# Values of lattice parameter b, Young's modulus and lattice parameter a obtained for crystals of space group Cmm2 that contain nitrogen

The following table contains the lattice parameter b, Young's modulus and lattice parameter a of 7 crystals of space group Cmm2 that contain nitrogen. These values were obtained by calculation with PET-OMat-S, run in UPET.

| crystal | b (Å) | Young's modulus (GPa) | a (Å) |
|---|---|---|---|
| Ti2Ta2CN | 7.28 | 304.84 | 7.05 |
| Ca3CdI2N2 | 8.11 | 19.60 | 8.01 |
| Ca2MgZnI2N2 | 8.16 | 33.06 | 7.42 |
| AlGa3P2N2 | 7.12 | 161.97 | 7.08 |
| Mg3CdI2N2 | 7.71 | 50.40 | 7.53 |
| Ca2MgCdI2N2 | 8.12 | 30.40 | 7.73 |
| CaMg2CdI2N2 | 8.03 | 34.12 | 7.52 |

A lower Young's modulus was usually found in the crystals whose lattice parameter a was larger. Compared with Ca2MgZnI2N2, Mg3CdI2N2 had a larger lattice parameter a, 7.53 Å against 7.42 Å, and yet a higher Young's modulus, 50.40 GPa against 33.06 GPa, contrary to the tendency. A mean lattice parameter a of 7.70 Å was found for the 4 crystals that contain cadmium, against 7.18 Å for the rest. Although their lattice parameter a was almost identical, 7.05 Å for Ti2Ta2CN and 7.08 Å for AlGa3P2N2, the two differed clearly in Young's modulus, with 304.84 GPa against 161.97 GPa.